Point defects in crystals that contain niobium and their calculated outward shift of the neighbours and density of states near the Fermi level

The table below lists the outward shift of the neighbours and density of states near the Fermi level of 7 point defects in crystals that contain niobium, calculated with r2SCAN+D3(BJ) in VASP 6.6.1.

| crystal | crystal structure | defect | mean outward shift of neighbours (Å) | DOS within 0.4 eV of the Fermi level (states/eV per atom) |
|---|---|---|---|---|
| Nb2PdS3O3 | Cm | O vacancy (site 2 of 3), cell of 26 atoms | -0.031 | 0.138 |
| NbSnS4 | P3m1 | Nb vacancy, cell of 23 atoms | -0.027 | 0.178 |
| NbW2MoSe8 | P-6m2 | Mo-on-W antisite, cell of 36 atoms | 0.001 | 0.226 |
| NbMo3S8 | Pmm2 | S vacancy (site 2 of 4), cell of 23 atoms | -0.019 | 0.307 |
| Nb2Se3S | P3m1 | Nb vacancy (next to 6 Se), cell of 23 atoms | 0.023 | 0.538 |
| NbWMo2Se8 | Pmm2 | Mo vacancy (site 1 of 2), cell of 23 atoms | -0.005 | 0.553 |
| NbWSe2S2 | P-6m2 | W vacancy, cell of 23 atoms | 0.020 | 0.643 |

The largest outward shift of the neighbours in the table belongs to the Nb vacancy in Nb2Se3S, at 0.023 Å, while the smallest is that of the O vacancy in Nb2PdS3O3, at -0.031 Å. As a general tendency, rather than a rule, the crystals with a higher density of states near the Fermi level are also those with a larger outward shift of the neighbours.

Compared with the Mo-on-W antisite in NbW2MoSe8, the S vacancy in NbMo3S8 has the higher density of states near the Fermi level (0.307 states/eV per atom against 0.226 states/eV per atom) and nevertheless the smaller outward shift of the neighbours (-0.019 Å against 0.001 Å), contrary to the tendency. The 4 crystals that contain selenium have a mean outward shift of the neighbours of 0.010 Å, against -0.026 Å for the remaining crystals.